The workflow computed Poisson's ratio and shear modulus for 7 crystals of space group C2. It used PET-OMat-S as the method and UPET 0.3.1 as the program. The results are collected in the following table.

```
crystal     Poisson's ratio  shear modulus (GPa)
Cd4Bi6ICl            0.3481                    5
Nb2ZnCdO7            0.3799                   20
Ni3Pd3C2             0.3681                   50
Fe5Ni3               0.3479                   54
HfTiSi2Ge2           0.2176                   83
Fe6NiPtB8            0.2920                  119
TaNbN2               0.2335                  215
```

The data show an inverse tendency. A higher Poisson's ratio generally comes with a lower shear modulus. Compare Nb2ZnCdO7 with Cd4Bi6ICl. The Poisson's ratio is 0.3799 for Nb2ZnCdO7 and 0.3481 for Cd4Bi6ICl, so it is higher for Nb2ZnCdO7. The shear modulus is 20 GPa for Nb2ZnCdO7 and 5 GPa for Cd4Bi6ICl, which is higher for Nb2ZnCdO7. The shear modulus is highest for TaNbN2 (215 GPa) and lowest for Cd4Bi6ICl (5 GPa).